**Maximum gap near the Fermi level and defect formation energy of point defects in crystals that contain magnesium**

Each row of the table belongs to one of 10 point defects in crystals that contain magnesium and gives maximum gap near the Fermi level and defect formation energy, calculated with PBEsol in VASP.

| crystal | crystal structure | defect | max. gap near the Fermi level (eV) | defect formation energy (eV) |
|---|---|---|---|---|
| Mg2SiO4 | Imma | Mg vacancy (site 2 of 3), cell of 27 atoms | 4.7 | 8.90 |
| MgCdF4 | Cmmm | Mg vacancy, +1.5% biaxial strain in the (010) plane, cell of 23 atoms | 4.3 | 12.09 |
| CaMg4O5 | R-3m | Ca vacancy, cell of 39 atoms | 4.3 | 7.68 |
| Sr2MgH6 | P-3m1 | Sr vacancy, cell of 26 atoms | 2.7 | 5.76 |
| Mg6ZnCdO8 | P2/m | Mg vacancy (site 4 of 4), cell of 31 atoms | 2.6 | 8.39 |
| Mg3ZnS3O | Amm2 | Mg vacancy (next to 2 O), cell of 31 atoms | 2.5 | 5.21 |
| Mg6SO5 | P2/m | O vacancy (site 2 of 3), cell of 23 atoms | 2.3 | 6.67 |
| MgZn3S4 | P3m1 | S vacancy (site 3 of 4), +1% biaxial strain in the (0001) plane, cell of 31 atoms | 1.9 | 3.89 |
| MgZnO2 | Cmmm | Mg interstitial, cell of 33 atoms | 1.1 | 0.58 |
| MgZn3O4 | P3m1 | Mg interstitial, −2% biaxial strain in the (0001) plane, cell of 33 atoms | 0.9 | 1.41 |

In most cases, the defect formation energy is higher where the maximum gap near the Fermi level is larger. Compare the Mg vacancy in Mg2SiO4 with the Mg vacancy in MgCdF4: the Mg vacancy in Mg2SiO4 has the larger maximum gap near the Fermi level, 4.7 eV against 4.3 eV, and still its defect formation energy (8.90 eV) is lower than that of the Mg vacancy in MgCdF4 (12.09 eV). Looking at the maximum gap near the Fermi level alone, the range runs from 0.9 eV for the Mg interstitial in MgZn3O4 to 4.7 eV for the Mg vacancy in Mg2SiO4. Neutral defects only: the energies assume that atoms are exchanged with the pure elements.